The formation energy and band gap in this table rest on calculations with PBE in GPAW and cover 15 crystals of space group R-3m that contain oxygen. The formula gives the mean atomic mass directly. It is not an outcome of the calculations.

| crystal | formation energy (eV/atom) | mean atomic mass (u) | band gap (eV) |
|---|---|---|---|
| Nb2BO | -1.1729 | 53 | 0.000 |
| TiSiO4 | -2.7816 | 23 | 3.268 |
| KBiO2 | -1.2708 | 70 | 0.896 |
| CsBiO2 | -1.1631 | 93 | 0.743 |
| NaNbO2 | -2.0452 | 37 | 0.000 |
| RbBiO2 | -1.2165 | 82 | 0.804 |
| Sn4Bi3SbO14 | -1.4299 | 66 | 2.241 |
| Cs2O | -0.9727 | 94 | 0.539 |
| Al2Tl2SO3 | -1.7230 | 68 | 1.599 |
| KScO2 | -2.7530 | 29 | 3.663 |
| Pb4BiSb3O14 | -0.9113 | 74 | 1.295 |
| Cd3BiO8 | -0.1901 | 56 | 0.000 |
| GeSn3Bi4O14 | -1.4429 | 68 | 2.630 |
| Y4ZrHf3O14 | -3.5081 | 55 | 3.181 |
| Ba3Nb2O8 | -2.9224 | 56 | 4.559 |

As a rule, the band gap is smaller where the formation energy is higher, with some exceptions. Pb4BiSb3O14 runs against this trend. Its formation energy is higher than that of NaNbO2 (-0.9113 eV/atom against -2.0452 eV/atom), yet its band gap is larger (1.295 eV against 0.000 eV).